The table that follows reports the defect formation energy, maximum atomic spin moment and maximum gap near the Fermi level of 11 point defects in crystals that contain chlorine, each calculated with rev-vdW-DF2 in VASP.

| crystal | crystal structure | defect | defect formation energy (eV) | max. spin moment of an atom (μB) | max. gap near the Fermi level (eV) |
|---|---|---|---|---|---|
| ReNCl4 | I4 | N vacancy, cell of 23 atoms | 0.12 | 0.958 | 0.6 |
| Tl4CdCl4O | I4/mmm | Tl vacancy, cell of 29 atoms | 1.83 | 0.203 | 2.4 |
| Mg3ICl5 | P31m | Cl interstitial, cell of 28 atoms | 1.53 | 0.382 | 3.6 |
| Ag2ReCl6 | R-3 | Ag vacancy, cell of 35 atoms | 0.35 | 2.078 | 0.4 |
| NiSnCl2O2 | Pmm2 | O vacancy (site 2 of 2), cell of 23 atoms | 3.49 | 1.502 | 0.3 |
| CrClO | Pmmn | O vacancy, cell of 23 atoms | 4.98 | 2.853 | 0.5 |
| MgCl2 | CdI2 type | Mg vacancy, cell of 26 atoms | 1.67 | 0.224 | 5.3 |
| BiSCl | Pnma | Bi vacancy, cell of 23 atoms | 3.14 | 0.181 | 0.8 |
| ScAlCl6 | R3 | Cl-on-Al antisite, cell of 32 atoms | 8.39 | 0.492 | 1.5 |
| CrCl3 | R-3 | Cr vacancy, cell of 31 atoms | -0.18 | 2.813 | 1.2 |
| BeCl2 | Ibam | Be vacancy, cell of 29 atoms | 6.25 | 0.367 | 5.9 |

Within this table, the defect formation energy and the maximum atomic spin moment show no clear relation to each other. The defect formation energy ranges from -0.18 eV for the Cr vacancy in CrCl3 up to 8.39 eV for the Cl-on-Al antisite in ScAlCl6.